Computed band gaps for crystals that contain rubidium

Below are 12 crystals that contain rubidium with their band gaps. The values come from calculations with PBE, run in CP2K. The structures were not relaxed with the method used here. They were relaxed with PBEsol first. The mean atomic mass comes from the chemical formula, not from the calculations.

```
crystal,structure,mean atomic mass (u),band gap (eV)
RbLi2CuS2,P-6m2,37.8,0.00
Rb2WCl6,Fm-3m,63.1,0.00
RbTlPtI6,F-43m,138.5,0.18
RbTlO,P4/nmm,101.9,0.66
Rb2Pd3Se4,Fddd,89.6,0.88
RbTiCuN2,P-4m2,45.0,0.94
CsRb3Pd2C4,Cm,65.0,1.50
RbNaLi2O2,Pmn2_1,25.7,1.70
RbK3Hg2O4,Amm2,66.8,2.20
Rb2AgPO4,P2_1/m,46.7,2.27
CsRbCl2,P-3m1,72.3,5.02
CsRbTiF6,P3m1,42.2,5.04
```

No clear link between band gap and mean atomic mass appears in these data. Of these crystals, 3 contain caesium. Their mean band gap is 3.85 eV, against 0.98 eV for the others.